Densities of states near the Fermi level of crystals that contain palladium

We calculated densities of states near the Fermi level for 15 crystals that contain palladium with PBE+rVV10L, using VASP. The table gives the results. The crystal structures were relaxed beforehand with PBEsol. Unlike the other columns, the mean atomic mass comes from the formula alone.

```
crystal              DOS within 0.2 eV of the Fermi level (states/eV per atom)  mean atomic mass (u)
Co2Ni2PdPt (P3m1)                                                         1.18                    89
VPd3 (I4/mmm)                                                             0.82                    93
In2Co3Pd3Sb2 (Pmm2)                                                       0.74                    97
TiPd4Ge (P-6m2)                                                           0.73                    91
Co2Pd2SiGe (P3m1)                                                         0.65                    72
HfPd4Ge (P-6m2)                                                           0.58                   113
Pd4S (P-42_1c)                                                            0.52                    92
Pd4GePb (P-6m2)                                                           0.51                   118
PdPtS2 (P-3m1)                                                            0.43                    91
CoPdSi2 (P2_1)                                                            0.42                    55
NiAg4PdSn2 (Pm)                                                           0.41                   104
TiPdSi2 (P2_1/m)                                                          0.33                    53
Ag2PdSn (P3m1)                                                            0.31                   110
NiPdSi2 (Pmn2_1)                                                          0.29                    55
Pd2SiGe (Pmc2_1)                                                          0.28                    78
```

- The density of states near the Fermi level is highest for Co2Ni2PdPt, at 1.18 states/eV per atom, and lowest for Pd2SiGe, at 0.28 states/eV per atom.
- Across these crystals, the density of states near the Fermi level gives no clear indication of the mean atomic mass.
- Separating the 4 crystals that contain cobalt gives a mean density of states near the Fermi level of 0.75 states/eV per atom for them and 0.47 states/eV per atom for the rest.

Whether every crystal listed here can be made is not settled by these calculations. Some are known only on paper.